# Fermi velocity and mean nearest-neighbour distance across a set of crystals of two elements

Below, 9 crystals of two elements are compared by their Fermi velocity and mean nearest-neighbour distance, each calculated with mBEEF as implemented in VASP.

| crystal | mean Fermi velocity (×10⁵ m/s) | mean nearest-neighbour distance (Å) |
|---|---|---|
| NbAu3 (P4/mmm) | 6.5 | 2.8588 |
| TaNb (Cmmm) | 5.5 | 2.8277 |
| TiAl3 (Cu3Au type) | 5.4 | 2.7897 |
| NbRe (Cmmm) | 7.6 | 2.7226 |
| AgRu (CsCl type) | 3.8 | 2.6941 |
| TaGe (zinc blende) | 4.1 | 2.4923 |
| CoNi (CsCl type) | 3.9 | 2.4322 |
| NbN (NiAs type) | 4.6 | 2.1985 |
| Ta2C (R-3m) | 4.0 | 2.1566 |

Looking down the table, the crystals with a higher Fermi velocity mostly show a larger mean nearest-neighbour distance as well. NbN does not fit this tendency: its Fermi velocity is higher than that of AgRu (4.6 ×10⁵ m/s against 3.8 ×10⁵ m/s), yet its mean nearest-neighbour distance is smaller (2.1985 Å against 2.6941 Å). Of the crystals in the table, 4 contain niobium. Their mean Fermi velocity is 6.0 ×10⁵ m/s, against 4.2 ×10⁵ m/s for the others.